The table lists the band gap, refractive index and volume per atom of 6 crystals with the wurtzite structure, as calculated with r2SCAN+D3(BJ)-ATM in the unnamed code.

```
crystal  band gap (eV)  long-wavelength refractive index  volume per atom (Å³)
GaP                1.8                             3.024                  20.0
GaN                2.4                             2.323                  11.3
CdS                1.7                             2.323                  25.1
ZnS                2.8                             2.320                  19.4
MgTe               3.2                             2.227                  33.3
MgS                4.2                             1.940                  22.4
```

Crystals with a higher refractive index tend to have a smaller band gap. An exception is found for GaP and CdS: the refractive index of GaP is higher (3.024 against 2.323), yet its band gap is larger (1.8 eV against 1.7 eV).

The refractive index of GaP, 3.024, is the highest value in the table. At the other end, 1.940 is obtained for MgS. The mean refractive index is 2.194 for the 3 crystals that contain sulfur and 2.525 for all others. Although the refractive index is nearly the same for CdS (2.323) and ZnS (2.320), their band gap is not: 1.7 eV for CdS, 2.8 eV for ZnS.